## Crystals of space group P6/mmm that contain germanium: lattice parameter a and density

The table lists lattice parameter a and density for 14 crystals of space group P6/mmm that contain germanium, calculated with PET-OMat-S in UPET.

```json
[
  {"crystal": "PtGe2", "a (Å)": 4.63, "density (g/cm³)": 10.8},
  {"crystal": "NiGe", "a (Å)": 5.00, "density (g/cm³)": 7.6},
  {"crystal": "TiCo6Ge6", "a (Å)": 5.02, "density (g/cm³)": 8.2},
  {"crystal": "NbFe6Ge6", "a (Å)": 5.02, "density (g/cm³)": 8.1},
  {"crystal": "HfFe6Ge6", "a (Å)": 5.05, "density (g/cm³)": 8.8},
  {"crystal": "ScCo6Ge6", "a (Å)": 5.05, "density (g/cm³)": 8.1},
  {"crystal": "ScFe6Ge6", "a (Å)": 5.06, "density (g/cm³)": 7.6},
  {"crystal": "LuCo6Ge6", "a (Å)": 5.08, "density (g/cm³)": 9.2},
  {"crystal": "HfMn6Ge6", "a (Å)": 5.12, "density (g/cm³)": 8.5},
  {"crystal": "ScMn6Ge6", "a (Å)": 5.13, "density (g/cm³)": 7.3},
  {"crystal": "Fe3Ge2Pb", "a (Å)": 5.27, "density (g/cm³)": 9.1},
  {"crystal": "HfMn6Ge2Sn4", "a (Å)": 5.29, "density (g/cm³)": 8.9},
  {"crystal": "ScMn6Ge2Sn4", "a (Å)": 5.31, "density (g/cm³)": 7.8},
  {"crystal": "LaIr3SiGe", "a (Å)": 5.67, "density (g/cm³)": 12.9}
]
```

A plot of density against lattice parameter a for these crystals would show scatter rather than a trend. The lattice parameter a is largest for LaIr3SiGe (5.67 Å) and smallest for PtGe2 (4.63 Å).

Such calculations cannot tell whether all of these crystals can be prepared. Some of them are known only on paper.